Listed below are the calculated Poisson's ratio, elastic constant C11 and elastic constant C44 of 7 crystals that contain caesium. The calculations were done with PBE+D3(BJ) in VASP.

| crystal | Poisson's ratio | C11 (GPa) | C44 (GPa) |
|---|---|---|---|
| CsF (CsCl type) | 0.349 | 73.36 | 2.0 |
| CsH (CsCl type) | 0.206 | 43.54 | 5.5 |
| CsI (CsCl type) | 0.241 | 23.83 | 6.8 |
| CsBr (CsCl type) | 0.251 | 29.59 | 7.5 |
| CsCl (CsCl type) | 0.257 | 35.55 | 7.9 |
| Cs2GaTlF6 (Fm-3m) | 0.336 | 67.71 | 9.3 |
| Cs2NaGaF6 (Fm-3m) | 0.287 | 56.69 | 25.3 |

Looking down the table, one sees that the elastic constant C11 mostly follows the Poisson's ratio: crystals with a higher Poisson's ratio usually have a higher elastic constant C11. The trend does not hold for CsBr and CsH. Although CsBr has the higher Poisson's ratio of the two (0.251 against 0.206), its elastic constant C11 is lower than that of CsH (29.59 GPa against 43.54 GPa). For the 3 crystals that contain fluorine, the mean Poisson's ratio comes to 0.324. The other crystals give a mean of 0.239.